The minimum direct gaps of crystals of two elements

This table brings together 7 crystals of two elements and reports their minimum direct gaps, which we compute with LAK in VASP 6.6.1. We take the geometries from an earlier relaxation with PBE+D3(BJ). Unlike the other columns, the mean atomic mass needs no calculation, since the formula fixes it.

| crystal | mean atomic mass (u) | minimum direct gap (eV) |
|---|---|---|
| Ta2O5 (Cmcm) | 63.1 | 3.9 |
| SnS2 (CdI2 type) | 60.9 | 2.5 |
| SnS2 (I-42d) | 60.9 | 2.4 |
| HfSe2 (CdI2 type) | 112.1 | 1.8 |
| InS (R3m) | 73.4 | 1.5 |
| InSe (R3m) | 96.9 | 1.1 |
| InTe (R3m) | 121.2 | 0.9 |

At the top of the range in minimum direct gap stands Ta2O5 with 3.9 eV. At the bottom stands InTe with 0.9 eV. On the whole, the minimum direct gap falls as the mean atomic mass rises: where the mean atomic mass is higher, the minimum direct gap is mostly smaller. Ta2O5 and SnS2 (I-42d) run against this trend: Ta2O5 has the higher mean atomic mass (63.1 u against 60.9 u), yet its minimum direct gap is larger, 3.9 eV against 2.4 eV. Replacing one element by the next in its group lowers the minimum direct gap each time: InS 1.5 eV, InSe 1.1 eV, InTe 0.9 eV.